**Surface energy and mean nearest-neighbour distance for a set of films with (10-10) faces**

The values below are calculated, not measured. They give the surface energy and mean nearest-neighbour distance of 8 films with (10-10) faces, from PET-MAD-S 1.6 runs in UPET.

| crystal | crystal structure | film | surface energy (J/m²) | mean nearest-neighbour distance (Å) |
|---|---|---|---|---|
| TiNbC2(10-10) | R-3m | 4.5 Å | 4.117 | 2.025 |
| TiNbAl2Ru4(10-10) | R-3m | 6.2 Å | 3.108 | 2.523 |
| NbC(10-10) | P6_3/mmc | 12.8 Å | 2.315 | 2.119 |
| InN(10-10) | wurtzite | 6.1 Å | 1.315 | 2.065 |
| CaLi2(10-10) | P6_3/mmc | 15.9 Å | 0.531 | 3.248 |
| CuAuSb2(10-10) | P-3m1 | 7.5 Å | 0.345 | 2.635 |
| CdTe(10-10) | wurtzite | 15.9 Å | 0.242 | 2.799 |
| Rb2LiRhCl6(10-10) | P-3m1 | 17.9 Å | 0.150 | 2.578 |

The table shows a trend. When the mean nearest-neighbour distance is larger, the surface energy is mostly lower. Compare CaLi2(10-10) and Rb2LiRhCl6(10-10): mean nearest-neighbour distance 3.248 Å and 2.578 Å, surface energy 0.531 J/m² and 0.150 J/m². Here the crystal with the larger mean nearest-neighbour distance has the higher surface energy, against the trend. TiNbC2(10-10) has the highest surface energy in the table, 4.117 J/m². Rb2LiRhCl6(10-10) has the lowest, 0.150 J/m². Split the table in two. The 3 crystals that contain niobium have a mean surface energy of 3.180 J/m². The remaining ones average 0.517 J/m².